Elastic constant C11, density, net spin moment per atom and elastic constant C13 of crystals that contain carbon

For 6 crystals that contain carbon we calculated the elastic constant C11, density, net spin moment per atom and elastic constant C13 with PBEsol in the unnamed plane-wave code, and the table collects those values.

| crystal | C11 (GPa) | density (g/cm³) | net moment per atom (μB) | C13 (GPa) |
|---|---|---|---|---|
| Mn6AlAgC2 (P4/mmm) | 423.9 | 7.28 | 1.1 | 93.7 |
| Hf2CrCN2 (P3m1) | 509.7 | 11.64 | 0.3 | 145.8 |
| MnNiC2O6 (R-3) | 253.3 | 4.15 | 0.3 | 81.9 |
| TiV2CN2 (P-6m2) | 553.6 | 5.87 | 0.2 | 114.8 |
| VTl2CS (P-6m2) | 125.4 | 8.63 | 0.2 | 38.0 |
| Mn2FeP6C6 (P-31m) | 173.5 | 2.83 | 0.1 | 79.6 |

Now compare elastic constant C13 with elastic constant C11: crystals with a higher elastic constant C13 mostly have a higher elastic constant C11 too. If you compare Hf2CrCN2 with TiV2CN2, it goes against the trend. Hf2CrCN2 has the higher elastic constant C13 (145.8 GPa against 114.8 GPa), and still its elastic constant C11 (509.7 GPa) is lower than that of TiV2CN2 (553.6 GPa).